Crystals of space group R-3m that contain sulfur: Young's modulus and elastic constant C33

This table lists the Young's modulus and elastic constant C33 of 16 crystals of space group R-3m that contain sulfur, calculated with PET-MAD-S 1.6 in UPET 0.3.1.

\begin{tabular}{lrr}
\hline
crystal & Young's modulus (GPa) & C33 (GPa) \\
\hline
Li2Pt3SN8 & 169 & 334 \\
In2CS & 146 & 209 \\
Ge2SeS & 89 & 87 \\
NaYS2 & 83 & 75 \\
GeSnS2 & 83 & 85 \\
Cd5TeS4 & 80 & 118 \\
KYS2 & 77 & 76 \\
NbGaS4 & 72 & 108 \\
TiSn3S8 & 70 & 96 \\
RbYS2 & 69 & 64 \\
Hf3PtS8 & 68 & 99 \\
Pb5SeS4 & 68 & 75 \\
CdSn3S4 & 61 & 88 \\
CdPb3S4 & 61 & 90 \\
YAgS2 & 55 & 98 \\
Hg2SeS & 42 & 96 \\
\hline
\end{tabular}

Within the table, the elastic constant C33 is highest for Li2Pt3SN8, at 334 GPa, and lowest for RbYS2, at 64 GPa. No systematic connection between the Young's modulus and the elastic constant C33 is apparent in these data. The elastic constant C33 shows no steady trend down the group in the series NaYS2 75 GPa, KYS2 76 GPa, RbYS2 64 GPa.